Below are 6 crystals that contain caesium. For each one, the table gives minimum optical phonon frequency, mean nearest-neighbour distance and shear modulus. The values come from PET-OMat-S calculations in UPET 0.3.1.

| crystal | structure | min. optical phonon at Γ (cm⁻¹) | mean nearest-neighbour distance (Å) | shear modulus (GPa) |
|---|---|---|---|---|
| CsYMg8 | C2/m | 47.2 | 3.18 | 11 |
| Cs2Rb2PCl | R-3m | 35.9 | 3.48 | 5 |
| CsFeNiAs2 | I-4m2 | 61.6 | 2.60 | 22 |
| CsV2P2 | I4/mmm | 60.4 | 2.65 | 21 |
| Cs4CuRhC4 | P-3m1 | 35.9 | 2.24 | 11 |
| CsYAg8 | C2/m | 20.8 | 2.91 | 10 |

Shear modulus and mean nearest-neighbour distance tend to move in opposite directions. Where the shear modulus is higher, the mean nearest-neighbour distance is usually smaller. The tendency does not hold for CsV2P2 and Cs4CuRhC4. The shear modulus is 21 GPa for CsV2P2 and 11 GPa for Cs4CuRhC4. The mean nearest-neighbour distance is 2.65 Å for CsV2P2 and 2.24 Å for Cs4CuRhC4, so larger for CsV2P2.